## Crystals that contain carbon: band gap, effective electron mass and density from calculation

The values in the table are the band gap, effective electron mass and density of 10 crystals that contain carbon, each calculated with vdW-DF-cx in SIESTA.

| crystal | band gap (eV) | electron mass (mₑ) | density (g/cm³) |
|---|---|---|---|
| CF4 (C2/c) | 10.700 | 3.0 | 2.301 |
| MgCN2 (R-3m) | 3.549 | 1.0 | 2.406 |
| Se2C (Pnma) | 2.197 | 1.5 | 3.046 |
| CdAgHCO3 (P-6m2) | 1.630 | 0.4 | 5.562 |
| KCdHCO3 (P-6m2) | 1.404 | 0.3 | 3.805 |
| GeSiC2 (P-6m2) | 1.205 | 0.4 | 3.445 |
| Li4SiPCN3 (Amm2) | 1.153 | 0.6 | 1.381 |
| RbCdHCO3 (P-6m2) | 1.098 | 0.3 | 4.329 |
| Hf2TiSi3C6 (P31m) | 1.085 | 0.3 | 6.108 |
| CsCdHCO3 (P-6m2) | 0.837 | 0.3 | 4.697 |

Among the 4 crystals that contain cadmium, the effective electron mass averaged 0.3 mₑ, against 1.1 mₑ among the rest. Broadly, the crystals with the larger band gaps were also those with the larger effective electron masses. Not every pair followed this tendency. KCdHCO3 had the larger band gap (1.404 eV against 1.153 eV for Li4SiPCN3), yet its effective electron mass was smaller: 0.3 mₑ against 0.6 mₑ.